For 11 crystals that contain chlorine, we calculated the band gaps with G0W0@PBE, using VASP. The results are collected in the table below. The crystal structures had been relaxed with PBE+D3(BJ) before these calculations. The column for the mean atomic mass is derived from the formula rather than from the calculations.

```
crystal              mean atomic mass (u)  band gap (eV)
AlGaCl6 (C2)                        38.68          6.211
CdCl2 (P-4m2)                       61.10          5.043
Cs2CaH2Cl2 (P4/mmm)                 54.12          6.426
LiAuICl (Pmm2)                      91.56          2.425
SiPbCl6 (P312)                      56.00          5.565
SiPCl (Ima2)                        31.50          2.712
K2CaH2Cl2 (P4/mmm)                  27.31          6.556
KNbCl6 (F-43m)                      43.09          4.166
TaNbCl8 (C2)                        55.75          2.357
NaAuICl (Pmm2)                      95.58          1.814
AlClO (Pmmn)                        26.14          8.705
```

A higher mean atomic mass is mostly accompanied by a smaller band gap in this set, though not in every case. Cs2CaH2Cl2 runs against this trend. Its mean atomic mass is higher than that of SiPCl (54.12 u against 31.50 u), yet its band gap is larger (6.426 eV against 2.712 eV). Among these crystals, AlClO has the largest band gap, 8.705 eV, and NaAuICl the smallest, 1.814 eV.

Whether each of these crystals can actually be made is not shown by such calculations. Some of them are known only on paper.